The table lists the lattice parameter a and formation energy of 8 crystals of space group P-3, calculated with SevenNet-0 in SevenNet 0.13.0.

| crystal | a (Å) | formation energy (eV/atom) |
|---|---|---|
| SrLi2MgP2O8 | 5.05 | -2.6663 |
| BaLi2MgP2O8 | 5.10 | -2.6640 |
| CaLi2MgP2O8 | 5.03 | -2.6376 |
| K2Sr2Si2O7 | 5.78 | -2.5689 |
| Li2MgPbP2O8 | 5.07 | -2.3458 |
| K2Si2Pb2O7 | 5.74 | -2.1761 |
| K2O | 7.08 | -0.9885 |
| Tl2SnAs2S6 | 6.75 | -0.3124 |

There is a tendency for a larger lattice parameter a to go with a higher formation energy. SrLi2MgP2O8 and CaLi2MgP2O8 go against this tendency. The lattice parameter a of SrLi2MgP2O8 is larger (5.05 Å against 5.03 Å), while its formation energy is lower: -2.6663 eV/atom against -2.6376 eV/atom.

Not all of these crystals have necessarily been made. Such calculations cannot tell which can be, and some exist only on paper.